Calculated values of formation energy, mean nearest-neighbour distance and density for crystals of three elements

Calculations with PBEsol, performed in Quantum ESPRESSO 7.5, yield the formation energy, mean nearest-neighbour distance and density of the 10 crystals of three elements listed below. No calculation enters the mean atomic mass, which is given by the formula of each crystal.

| crystal | structure | formation energy (eV/atom) | mean nearest-neighbour distance (Å) | mean atomic mass (u) | density (g/cm³) |
|---|---|---|---|---|---|
| NaNbO3 | cubic perovskite | -2.543 | 2.13 | 33 | 4.45 |
| NbMoO4 | Pmn2_1 | -2.286 | 1.98 | 42 | 6.23 |
| Sc2HfN3 | P-3m1 | -2.128 | 2.22 | 52 | 7.67 |
| Mn3NiF8 | P2/m | -2.123 | 2.05 | 31 | 4.23 |
| Zr2TiN | P6_3/mmc | -0.924 | 2.45 | 61 | 6.21 |
| NbCu3S4 | I-42m | -0.547 | 2.27 | 51 | 4.72 |
| WMoN2 | Pmm2 | -0.434 | 2.16 | 77 | 12.77 |
| Tl3SbSe3 | R3m | -0.296 | 2.82 | 139 | 7.96 |
| Cd4CuRh | I422 | -0.071 | 2.70 | 103 | 9.38 |
| CuAg5Sn2 | Pm | -0.019 | 2.85 | 105 | 10.04 |

A higher density goes, as a rule, with a higher mean atomic mass. Of WMoN2 and Tl3SbSe3, it is WMoN2 that has the higher density (12.77 g/cm³, against 7.96 g/cm³ for Tl3SbSe3). Its mean atomic mass, however, is lower: 77 u against 139 u. The atoms of Tl3SbSe3 take up more room than those of WMoN2, at 28.974 Å³ against 10.003 Å³ per atom. This is the reason why Tl3SbSe3 is less dense despite its heavier atoms.